For 7 point defects in crystals that contain zinc, the table gives the substitution energy and density of states near the Fermi level. These are calculated values, obtained with r2SCAN in GPAW.

| crystal | crystal structure | defect | substitution energy (eV) | DOS within 0.4 eV of the Fermi level (states/eV per atom) |
|---|---|---|---|---|
| NaZnSb | P4/nmm | Au-doped, cell of 24 atoms | 0.15 | 0.1 |
| BaZn2As2 | I4/mmm | P-doped, cell of 25 atoms | 0.00 | 0.0 |
| MgZn2 | cubic Laves | Sc-doped, cell of 24 atoms | -0.93 | 0.3 |
| ZnSnAs2 | R3m | Te-doped, cell of 28 atoms | 0.10 | 0.1 |
| ZrZn2 | cubic Laves | Nb-doped, cell of 24 atoms | 0.47 | 0.9 |
| Li3Zn | Fm-3m | Bi-doped, cell of 32 atoms | -1.87 | 0.4 |
| HfZn2 | cubic Laves | Zr-doped, cell of 24 atoms | -0.22 | 0.9 |

Sorting the crystals by density of states near the Fermi level does not put them in any recognizable order of substitution energy.

All defects here are neutral. Their energies refer to atoms exchanged with the pure elements.